## Volume per atom and transverse speed of sound of crystals that contain arsenic

In this section we look at 20 crystals that contain arsenic, whose volume per atom and transverse speed of sound were calculated with PET-OMAD-S+D3(BJ) in UPET and are given in the table below. Unlike the other columns, the mean atomic mass is not calculated but simply read off from the formula.

| crystal | structure | volume per atom (Å³) | mean atomic mass (u) | transverse speed of sound (km/s) |
|---|---|---|---|---|
| AlIn2SbAs2 | Imm2 | 27.5 | 88 | 2.172 |
| InAs | zinc blende | 27.4 | 95 | 2.085 |
| In6SbAs3P2 | P31m | 27.3 | 91 | 2.108 |
| AlGaIn3As5 | Cm | 25.1 | 82 | 2.271 |
| GaInAs2 | Pmn2_1 | 24.6 | 84 | 2.271 |
| Al2GaSbAs2 | I-4m2 | 24.1 | 66 | 2.664 |
| Al2In4B2Sb3As5 | P1 | 23.9 | 80 | 2.240 |
| Al5Ga2In3As10 | Pm | 23.6 | 68 | 2.552 |
| Al3GaSbAs2P | Pm | 22.9 | 57 | 2.905 |
| Al5In3As4P4 | P1 | 22.7 | 56 | 2.822 |
| Al3GaIn2As3P3 | Cm | 22.5 | 58 | 2.808 |
| AlGa7In4As6P6 | P1 | 22.4 | 67 | 2.615 |
| GaAs | zinc blende | 22.0 | 72 | 2.635 |
| Al3GaAs2P2 | Pm | 21.0 | 45 | 3.303 |
| Ga5As3P2 | Imm2 | 21.0 | 64 | 2.820 |
| Al4AsP3 | Amm2 | 20.5 | 34 | 3.794 |
| HfRhAs | half-Heusler | 17.6 | 119 | 2.305 |
| Al4B4SbAsP6 | Imm2 | 16.3 | 33 | 3.954 |
| AlBAsN | R3m | 12.1 | 32 | 4.544 |
| B2AsN | P-4m2 | 9.3 | 28 | 5.339 |

In most cases, a crystal with a higher mean atomic mass has a lower transverse speed of sound, though this should be read as a tendency rather than a strict rule. The tendency does not hold for HfRhAs and AlIn2SbAs2. With a higher mean atomic mass (119 u against 88 u), HfRhAs still has a higher transverse speed of sound (2.305 km/s against 2.172 km/s). Of the crystals in the table, B2AsN has the highest transverse speed of sound, 5.339 km/s, and InAs the lowest, 2.085 km/s. Averaging over the 4 crystals that contain boron, we obtain a transverse speed of sound of 4.019 km/s, whereas the rest of the table gives 2.633 km/s.